For 9 crystals that contain tellurium, the density and volume per atom were computed with PBE+D3(BJ) in GPAW 26.7.0, and the results appear in the table. Unlike the other columns, the mean atomic mass required no calculation beyond the formula.

```
crystal         structure  density (g/cm³)  mean atomic mass (u)  volume per atom (Å³)
Mg2TeSe             P-4m2             3.63                  63.8                  29.2
Al5Ga2InTe3Se5         Pm             4.43                  72.9                  27.3
TiWTeS3              P3m1             6.56                  75.9                  19.2
Ga4TeSe3             P3m1             5.16                  80.4                  25.9
ZrHf3Te4Se4            Cm             7.57                 121.1                  26.6
TiPt3Te4Se4          P3m1             9.07                 121.6                  22.3
TaW3Te3Se5             Pm             9.60                 125.8                  21.8
TaTe2            P6_3/mmc             9.63                 145.4                  25.1
Bi2Te3               Pnma             8.06                 160.2                  33.0
```

Where the mean atomic mass was higher, the density was usually higher too. A counterexample came from Bi2Te3 and TaW3Te3Se5: with 160.2 u the mean atomic mass of Bi2Te3 was higher than the 125.8 u of TaW3Te3Se5, but its density of 8.06 g/cm³ was lower than 9.60 g/cm³. At first sight Bi2Te3 might have been expected to be the denser material, since its atoms were heavier. Each of them, however, occupied 33.0 Å³ against 21.8 Å³ in TaW3Te3Se5. With density equal to mean atomic mass over volume per atom, that tipped the balance toward TaW3Te3Se5. At one end of the range was TaTe2, with a density of 9.63 g/cm³. At the other was Mg2TeSe, with 3.63 g/cm³.